The table lists surface energy and work function for 10 films that contain niobium, all calculated at the PBE level with the unnamed code.

\begin{tabular}{lrrrr}
\hline
crystal & crystal structure & film & surface energy (J/m²) & work function (eV) \\
\hline
NbN(110) & zinc blende & 13.5 Å & 0.296 & 4.03 \\
TiNbO4(100) & P-42\_1m & 7.2 Å & 0.658 & 4.53 \\
ZrHfNbN3(010) & Imm2 & 4.5 Å & 1.346 & 2.74 \\
NbC(001) & rock salt & 9.0 Å & 1.417 & 3.56 \\
NbRuSb(110) & half-Heusler & 10.9 Å & 1.804 & 4.14 \\
Ti5Nb(010) & Cm & 5.7 Å & 1.910 & 3.41 \\
TiNbRu2(110) & P4/mmm & 8.6 Å & 2.251 & 4.43 \\
TaNbP2(010) & Imm2 & 8.4 Å & 2.724 & 4.73 \\
ScNbC2(11-20) & R-3m & 9.6 Å & 2.854 & 3.45 \\
TaNb2N3(10-10) & R32 & 4.4 Å & 2.954 & 3.92 \\
\hline
\end{tabular}

Plotted against each other, surface energy and work function show no clear pattern for these crystals. The work function ranges from 2.74 eV for ZrHfNbN3(010) to 4.73 eV for TaNbP2(010).